Summary of ionisation energy, mean nearest-neighbour distance, surface energy and band gap in films with (010) faces that contain oxygen

Using the unnamed code with PBE, we computed ionisation energy, mean nearest-neighbour distance, surface energy and band gap for 10 films with (010) faces that contain oxygen. The values follow.

<table>
<tr><th>crystal</th><th>crystal structure</th><th>film</th><th>ionisation energy (eV)</th><th>mean nearest-neighbour distance (Å)</th><th>surface energy (J/m²)</th><th>band gap (eV)</th></tr>
<tr><td>YTaO4(010)</td><td>P2/c</td><td>5.5 Å</td><td>7.63</td><td>1.950</td><td>0.5</td><td>4.731</td></tr>
<tr><td>Zr3HfO8(010)</td><td>Immm</td><td>6.9 Å</td><td>7.31</td><td>2.001</td><td>0.7</td><td>3.831</td></tr>
<tr><td>Sc2TaNbO8(010)</td><td>Cmmm</td><td>10.4 Å</td><td>7.03</td><td>1.984</td><td>0.4</td><td>2.004</td></tr>
<tr><td>ScAl2InO6(010)</td><td>P2_1/c</td><td>10.3 Å</td><td>6.07</td><td>1.853</td><td>0.8</td><td>1.732</td></tr>
<tr><td>HfSnO4(010)</td><td>Cmmm</td><td>13.8 Å</td><td>7.31</td><td>2.036</td><td>1.0</td><td>1.718</td></tr>
<tr><td>LaInCu2O4(010)</td><td>C2/m</td><td>7.3 Å</td><td>4.22</td><td>1.921</td><td>0.5</td><td>1.337</td></tr>
<tr><td>Mg2ZnCdO4(010)</td><td>Amm2</td><td>16.0 Å</td><td>5.60</td><td>1.988</td><td>0.9</td><td>0.984</td></tr>
<tr><td>Ag2O3(010)</td><td>Fdd2</td><td>12.9 Å</td><td>6.62</td><td>1.992</td><td>1.0</td><td>0.225</td></tr>
<tr><td>HfNbO4(010)</td><td>Pmmn</td><td>7.2 Å</td><td>3.31</td><td>2.010</td><td>0.7</td><td>0.152</td></tr>
<tr><td>Li2CrO3(010)</td><td>Cc</td><td>8.4 Å</td><td>4.88</td><td>1.827</td><td>0.8</td><td>0.150</td></tr>
</table>

YTaO4(010) shows the largest band gap here (4.731 eV), while Li2CrO3(010) shows the smallest (0.150 eV). Crystals whose band gap is larger tend to have a higher ionisation energy as well. One case against the tendency is LaInCu2O4(010) versus Ag2O3(010): band gap 1.337 eV against 0.225 eV, but ionisation energy 4.22 eV against 6.62 eV, so the ionisation energy of LaInCu2O4(010) is lower.